Values of density and lattice parameter a are given for 8 crystals with the wurtzite structure that contain nitrogen. They were obtained from revPBE calculations run in SIESTA 5.4.2. Mean atomic mass: computed from the formula, independent of the calculations.

| crystal | density (g/cm³) | a (Å) | mean atomic mass (u) |
|---|---|---|---|
| HfN | 10.591 | 3.495 | 96.25 |
| InN | 6.385 | 3.631 | 64.41 |
| MoN | 7.577 | 2.982 | 54.98 |
| NbN | 6.622 | 3.200 | 53.46 |
| GaN | 5.743 | 3.250 | 41.87 |
| VN | 4.936 | 3.028 | 32.47 |
| AlN | 3.170 | 3.138 | 20.49 |
| BN | 3.425 | 2.562 | 12.41 |

Crystals with a higher mean atomic mass tend to have a larger lattice parameter a. Counter to this, MoN combines a higher mean atomic mass than GaN (54.98 u against 41.87 u) with a smaller lattice parameter a (2.982 Å against 3.250 Å). The lattice parameter a ranges from 2.562 Å for BN to 3.631 Å for InN.